Below are 20 crystals of three elements with their bulk modulus, maximum zone-centre phonon frequency without LO shift and elastic constant C13, all computed with PBEsol using VASP 6.6.1.

```json
[
  {"crystal": "NaSrSb (P-62m)", "bulk modulus (GPa)": 31, "max. phonon at Γ, no LO shift (cm⁻¹)": 200.81, "C13 (GPa)": 18.9},
  {"crystal": "MgZnTe2 (P-4m2)", "bulk modulus (GPa)": 43, "max. phonon at Γ, no LO shift (cm⁻¹)": 273.94, "C13 (GPa)": 35.6},
  {"crystal": "HgCdSe2 (P3m1)", "bulk modulus (GPa)": 52, "max. phonon at Γ, no LO shift (cm⁻¹)": 180.90, "C13 (GPa)": 37.1},
  {"crystal": "CdSnAs2 (I-42d)", "bulk modulus (GPa)": 55, "max. phonon at Γ, no LO shift (cm⁻¹)": 222.64, "C13 (GPa)": 44.8},
  {"crystal": "Zn5Te3Se2 (R3m)", "bulk modulus (GPa)": 55, "max. phonon at Γ, no LO shift (cm⁻¹)": 226.87, "C13 (GPa)": 32.7},
  {"crystal": "BaTiSe3 (P3m1)", "bulk modulus (GPa)": 56, "max. phonon at Γ, no LO shift (cm⁻¹)": 295.32, "C13 (GPa)": 40.8},
  {"crystal": "SrHgO2 (R-3m)", "bulk modulus (GPa)": 62, "max. phonon at Γ, no LO shift (cm⁻¹)": 650.13, "C13 (GPa)": 50.8},
  {"crystal": "AlIn4P5 (R3m)", "bulk modulus (GPa)": 70, "max. phonon at Γ, no LO shift (cm⁻¹)": 430.49, "C13 (GPa)": 39.6},
  {"crystal": "SrCo2Si2 (I4/mmm)", "bulk modulus (GPa)": 89, "max. phonon at Γ, no LO shift (cm⁻¹)": 399.61, "C13 (GPa)": 58.4},
  {"crystal": "ScTiSi (P4/nmm)", "bulk modulus (GPa)": 109, "max. phonon at Γ, no LO shift (cm⁻¹)": 327.13, "C13 (GPa)": 63.5},
  {"crystal": "Ni2NCl (P-4m2)", "bulk modulus (GPa)": 109, "max. phonon at Γ, no LO shift (cm⁻¹)": 729.33, "C13 (GPa)": 99.5},
  {"crystal": "ZrTiSi (P4/nmm)", "bulk modulus (GPa)": 142, "max. phonon at Γ, no LO shift (cm⁻¹)": 357.03, "C13 (GPa)": 85.3},
  {"crystal": "Al2CuPt (P-6m2)", "bulk modulus (GPa)": 147, "max. phonon at Γ, no LO shift (cm⁻¹)": 342.72, "C13 (GPa)": 115.1},
  {"crystal": "MgTiN2 (I-42d)", "bulk modulus (GPa)": 148, "max. phonon at Γ, no LO shift (cm⁻¹)": 770.31, "C13 (GPa)": 128.4},
  {"crystal": "NiRu2Si6 (I4/mmm)", "bulk modulus (GPa)": 176, "max. phonon at Γ, no LO shift (cm⁻¹)": 387.03, "C13 (GPa)": 170.5},
  {"crystal": "MoSiGe (P4/nmm)", "bulk modulus (GPa)": 197, "max. phonon at Γ, no LO shift (cm⁻¹)": 399.78, "C13 (GPa)": 92.4},
  {"crystal": "AlCuPt2 (I-4m2)", "bulk modulus (GPa)": 214, "max. phonon at Γ, no LO shift (cm⁻¹)": 239.71, "C13 (GPa)": 182.2},
  {"crystal": "TaNbC2 (P-4m2)", "bulk modulus (GPa)": 228, "max. phonon at Γ, no LO shift (cm⁻¹)": 719.59, "C13 (GPa)": 182.5},
  {"crystal": "Ta2VN3 (P-6)", "bulk modulus (GPa)": 306, "max. phonon at Γ, no LO shift (cm⁻¹)": 698.75, "C13 (GPa)": 147.7},
  {"crystal": "ZrTaN2 (P-6m2)", "bulk modulus (GPa)": 309, "max. phonon at Γ, no LO shift (cm⁻¹)": 661.11, "C13 (GPa)": 172.4}
]
```

Crystals with a higher maximum zone-centre phonon frequency without LO shift tend to have a higher bulk modulus. An exception: SrHgO2 has a higher maximum zone-centre phonon frequency without LO shift than AlCuPt2 (650.13 cm⁻¹ against 239.71 cm⁻¹), yet its bulk modulus is lower (62 GPa against 214 GPa). SrHgO2 and ZrTaN2 have nearly the same maximum zone-centre phonon frequency without LO shift (650.13 cm⁻¹ and 661.11 cm⁻¹) but clearly different bulk moduli (62 GPa and 309 GPa).